**Computed values of density and volume per atom for crystals that contain chlorine**

Calculations with PBE in the unnamed plane-wave code were carried out for 7 crystals that contain chlorine, and the resulting density and volume per atom are tabulated below. It should be kept in mind that the mean atomic mass depends only on the formula and is not a computed result.

| crystal | structure | density (g/cm³) | volume per atom (Å³) | mean atomic mass (u) |
|---|---|---|---|---|
| Zr5Cl | P-6m2 | 6.21 | 21.91 | 81.93 |
| CdCl | I4_1/amd | 3.86 | 31.82 | 73.93 |
| KBaCl3 | P6_3/mmc | 2.29 | 41.06 | 56.56 |
| Sn3Cl | Cu3Au type | 5.94 | 27.38 | 97.89 |
| GaTeCl3 | cubic perovskite | 2.98 | 33.83 | 60.73 |
| CsPbCl3 | P4mm | 3.93 | 37.74 | 89.29 |
| AuRuCl4 | Cmmm | 4.69 | 25.98 | 73.31 |

If the crystals are compared pairwise, the one with the larger volume per atom mostly has the lower density. The trend does not hold for Sn3Cl and AuRuCl4: although Sn3Cl has the larger volume per atom of the two (27.38 Å³ against 25.98 Å³), its density of 5.94 g/cm³ is higher than the 4.69 g/cm³ of AuRuCl4. The greater density of Sn3Cl compared with AuRuCl4 is accounted for entirely by its heavier atoms, with a mean atomic mass of 97.89 u against 73.31 u. The larger volume per atom of Sn3Cl is outweighed by this difference in mass. The largest volume per atom in the table is found for KBaCl3, at 41.06 Å³, and the smallest volume per atom for Zr5Cl, at 21.91 Å³.